**Calculated distance to the site's neighbours, substitution energy and density of states near the Fermi level for point defects in crystals that contain germanium**

Below are the distance to the site's neighbours, substitution energy and density of states near the Fermi level of 10 point defects in crystals that contain germanium, each calculated with r2SCAN using the unnamed plane-wave code.

```
crystal      crystal structure                      defect  mean distance to neighbours (Å)  substitution energy (eV)  DOS within 0.4 eV of the Fermi level (states/eV per atom)
Si3GeC2                 Cmc2_1  Bi-doped, cell of 24 atoms                           2.6713                      2.45                                                       0.12
PdPtGe                      Pm  Bi-doped, cell of 27 atoms                           2.8044                      1.34                                                       0.21
LaPd2Ge2                I4/mmm  Ba-doped, cell of 25 atoms                           3.3981                      1.32                                                       0.56
La3ScGe3                 P-6m2  Zr-doped, cell of 28 atoms                           2.6863                      1.01                                                       0.51
HfTi3Si3Ge                  Pm  Ta-doped, cell of 32 atoms                           2.6972                      0.67                                                       0.35
Cu2GeS3                   Imm2  Se-doped, cell of 30 atoms                           2.3826                      0.37                                                       0.12
LaIrGe3                   I4mm  As-doped, cell of 25 atoms                           2.4070                     -0.26                                                       0.30
Si4Ge3Sn4C5                 Pm   N-doped, cell of 32 atoms                           2.1768                     -0.59                                                       0.11
Si2Ge2SnC                   Cm  Ga-doped, cell of 36 atoms                           2.3459                     -0.69                                                       0.11
Si4GeC3                   Amm2   P-doped, cell of 32 atoms                           2.1624                     -1.71                                                       0.09
```

For substitution energy, the range runs from -1.71 eV for P-doped Si4GeC3 up to 2.45 eV for Bi-doped Si3GeC2. Where the substitution energy is higher, the distance to the site's neighbours is usually larger too. Compare Bi-doped Si3GeC2 with Ba-doped LaPd2Ge2: Bi-doped Si3GeC2 has the higher substitution energy (2.45 eV versus 1.32 eV), but a distance to the site's neighbours (2.6713 Å) that is smaller than that of Ba-doped LaPd2Ge2 (3.3981 Å). Bi-doped PdPtGe and Ba-doped LaPd2Ge2 have nearly the same substitution energy (1.34 eV and 1.32 eV), but clearly different distances to the site's neighbours: 2.8044 Å and 3.3981 Å. The defects carry no charge, and atoms are exchanged with the pure elements in the energies given.